Table contents: densities of states near the Fermi level of 9 crystals of space group Pmm2, from PBE calculations performed with Quantum ESPRESSO 7.5. Geometries were taken from a preceding PBEsol relaxation. Mean atomic mass is determined by the formula and was not computed.

```
crystal     mean atomic mass (u)  DOS within 0.2 eV of the Fermi level (states/eV per atom)
Ta3Zn                      152.1                                                       0.90
TaSiC2                      58.3                                                       0.35
NiIrSi2                     76.8                                                       0.29
TiMoC2                      42.0                                                       0.85
Nb3Zn                       86.0                                                       0.95
AuMo2BiO6                   69.4                                                       0.41
TaNb3As2N2                  79.7                                                       0.20
HfTi3C2N2                   46.8                                                       0.27
V3Zn                        54.6                                                       1.18
```

Among the listed crystals, density of states near the Fermi level is highest for V3Zn (1.18 states/eV per atom) and lowest for TaNb3As2N2 (0.20 states/eV per atom). Mean atomic mass varies independently of density of states near the Fermi level across the listed crystals, as far as the table shows.